Collected below are the distance to the site's neighbours and change in volume per atom of 10 point defects in crystals that contain palladium, obtained from CHGNet 0.3.0 calculations carried out with the chgnet package.

```
crystal	crystal structure	defect	mean distance to neighbours (Å)	change in volume (%)
SrPd2Ge2	I4/mmm	Ta-doped, cell of 25 atoms	3.3501	-3.0
LaAl3Pd2	P6/mmm	11.1% In	2.8922	2.3
LiMgPdSn	F-43m	25% In	2.8428	1.9
LuInPd	P-62m	16.7% Sn	2.7842	-0.2
Pd	fcc	12.5% Re	2.7785	-1.8
PdPt4	C2/m	8.33% Ni, +0.5% biaxial strain in the (001) plane	2.7564	-1.5
CuPd	CsCl type	3.12% Pt	2.6936	0.5
Ni3Pd	Cu3Au type	4.17% Au	2.6551	2.2
Co2Pd	I4/mmm	20% Cu	2.6171	-2.0
CaPd2Ge2	I4/mmm	25% Ga	2.5486	0.3
```

Ordering the crystals by change in volume per atom does not bring any clear order into their values of distance to the site's neighbours. The largest distance to the site's neighbours in the table, 3.3501 Å, belongs to Ta-doped SrPd2Ge2, whereas CaPd2Ge2 with 25% Ga has the smallest, 2.5486 Å.